### Density of states near the Fermi level, degree of spin polarisation near the Fermi level and net spin moment per atom across crystals that contain silicon

Below are density of states near the Fermi level, degree of spin polarisation near the Fermi level and net spin moment per atom of 6 crystals that contain silicon. The values come from r2SCAN calculations run in VASP. Mean atomic mass is not a calculated result. It follows from the formula.

```
crystal             DOS within 0.2 eV of the Fermi level (states/eV per atom)  degree of spin polarisation (%)  mean atomic mass (u)  net moment per atom (μB)
CdCuSiGeO6 (R3)                                                         0.314                              100                    37                     0.100
CrSi2 (fluorite)                                                        0.381                                3                    36                     1.054
Co5PtSi3 (Amm2)                                                         0.504                               66                    64                     0.593
InFe6Si (R-3m)                                                          0.576                               42                    60                     1.871
CdFe6Si (R-3m)                                                          0.600                               41                    59                     1.891
FeSi (zinc blende)                                                      0.902                               42                    42                     1.152
```

A higher density of states near the Fermi level generally goes with a larger net spin moment per atom, though not in every case. The tendency does not hold for Co5PtSi3 and CrSi2. Despite a higher density of states near the Fermi level (0.504 states/eV per atom against 0.381 states/eV per atom), Co5PtSi3 has a smaller net spin moment per atom, 0.593 μB against 1.054 μB.